The table holds calculated substitution energy and change in volume per atom for 11 point defects in crystals that contain selenium. All runs used PET-OMat-S in UPET 0.3.1.

```json
[
  {"crystal": "PbSe2", "crystal structure": "I4/mcm", "defect": "Sb-doped, cell of 24 atoms", "substitution energy (eV)": 0.83, "change in volume (%)": 1.318},
  {"crystal": "Pb4Se3S", "crystal structure": "R-3m", "defect": "Bi-doped, cell of 32 atoms", "substitution energy (eV)": 2.05, "change in volume (%)": 1.101},
  {"crystal": "Sn2SeS3", "crystal structure": "Imm2", "defect": "As-doped, cell of 24 atoms", "substitution energy (eV)": 1.44, "change in volume (%)": 1.171},
  {"crystal": "Nb3Se4", "crystal structure": "P6_3/m", "defect": "Br-doped, cell of 42 atoms", "substitution energy (eV)": 1.12, "change in volume (%)": 0.825},
  {"crystal": "Cu3PSe4", "crystal structure": "Pmn2_1", "defect": "Si-doped, cell of 32 atoms", "substitution energy (eV)": -1.24, "change in volume (%)": 0.039},
  {"crystal": "Mg2Zn2SeS3", "crystal structure": "P3m1", "defect": "Sb-doped, +1.6% biaxial strain in the (0001) plane, cell of 32 atoms", "substitution energy (eV)": 2.41, "change in volume (%)": 1.253},
  {"crystal": "Mg2SeS", "crystal structure": "P-4m2", "defect": "P-doped, cell of 32 atoms", "substitution energy (eV)": 2.54, "change in volume (%)": 0.213},
  {"crystal": "SnPb5Se6", "crystal structure": "P2/m", "defect": "Al-doped, cell of 24 atoms", "substitution energy (eV)": 0.32, "change in volume (%)": -2.534},
  {"crystal": "Cr2CuSe4", "crystal structure": "spinel", "defect": "Al-doped, cell of 28 atoms", "substitution energy (eV)": -1.42, "change in volume (%)": 2.017},
  {"crystal": "Cu2GeSe2S", "crystal structure": "Imm2", "defect": "Ga-doped, cell of 30 atoms", "substitution energy (eV)": -0.91, "change in volume (%)": -0.420},
  {"crystal": "Sr5TeSe4", "crystal structure": "I4/m", "defect": "S-doped, cell of 40 atoms", "substitution energy (eV)": -0.08, "change in volume (%)": -0.522}
]
```

I find the largest change in volume per atom for Al-doped Cr2CuSe4 (2.017 %) and the smallest for Al-doped SnPb5Se6 (-2.534 %). Across this table, knowing the change in volume per atom says little about the substitution energy.

I treat the defects as neutral, with energies for exchange of atoms with the pure elements.